Sulfur-doped crystals compared by change in volume per atom, substitution energy and distance to the site's neighbours

Here are 7 sulfur-doped crystals with their change in volume per atom, substitution energy and distance to the site's neighbours. Every value comes from a SevenNet-l3i5 calculation in SevenNet.

| crystal | crystal structure | defect | change in volume (%) | substitution energy (eV) | mean distance to neighbours (Å) |
|---|---|---|---|---|---|
| CaF2 | fluorite | S-doped, cell of 48 atoms | 3.27 | 6.368 | 2.6239 |
| NaF | rock salt | S-doped, cell of 32 atoms | 5.80 | 5.737 | 2.5894 |
| GaN | zinc blende | S-doped, cell of 32 atoms | 3.48 | 0.873 | 2.2637 |
| Ca3PbF8 | Cmmm | S-doped, cell of 24 atoms | 5.35 | 5.780 | 2.8816 |
| TiC | rock salt | S-doped, cell of 54 atoms | 1.39 | -0.894 | 2.3150 |
| K2PtCl4 | P4/mmm | S-doped, cell of 28 atoms | -0.19 | 1.695 | 2.1577 |
| SrF2 | fluorite | S-doped, cell of 24 atoms | 5.81 | 6.617 | 2.7344 |

Sort by substitution energy and the distance to the site's neighbours mostly climbs along, though a few crystals step out of line. Compare S-doped K2PtCl4 and S-doped TiC. The substitution energy of S-doped K2PtCl4 is higher (1.695 eV against -0.894 eV), but its distance to the site's neighbours is smaller (2.1577 Å against 2.3150 Å).

All defects here are neutral. Their energies are for atoms exchanged with the pure elements.